Below are 12 crystals of three elements with their Fermi velocity and net spin moment per atom, as calculated using VASP with r2SCAN+rVV10. The crystal structures had been relaxed with PBE before these calculations. No calculation is behind the mean atomic mass. It is fixed by the formula.

```
crystal     structure  mean Fermi velocity (×10⁵ m/s)  mean atomic mass (u)  net moment per atom (μB)
MnPdSb   half-Heusler                            8.52                    94                      1.41
MnCrBi2         P-3m1                            7.14                   131                      1.81
Mn2ZnNi        P4/mmm                            5.24                    58                      2.12
TaNbCo2        P4/mmm                            4.90                    98                      0.92
MnFePt2         I-4m2                            4.46                   125                      0.15
Co2NiIr          Pmm2                            3.16                    92                      1.30
HfVSi    half-Heusler                            3.14                    86                      1.62
CoNi2Cu           R3m                            3.10                    60                      0.79
Mn2CoGe         F-43m                            2.84                    60                      1.99
EuGeN2           P3m1                            1.38                    63                      1.67
Eu2SeO           R-3m                            1.38                   100                      3.50
EuSiN2           P3m1                            1.18                    52                      1.74
```

Net spin moment per atom and Fermi velocity do not appear to be related in any clear way here.